Below are the lattice parameter a and density of 6 crystals with the half-Heusler structure. All values come from calculations with PBEsol+SOC in VASP 6.6.1.

```
crystal,a (Å),density (g/cm³)
ScNiSb,6.0366,6.81
ScPdSb,6.2939,7.28
ScPtSb,6.3099,9.57
MgAuSn,6.4019,8.61
ScAuSn,6.4119,9.09
LuAuSn,6.5479,11.61
```

Crystals with a larger lattice parameter a mostly have a higher density as well. Compare MgAuSn and ScPtSb. Although the lattice parameter a of MgAuSn is larger (6.4019 Å against 6.3099 Å), its density (8.61 g/cm³) is lower than the 9.57 g/cm³ of ScPtSb.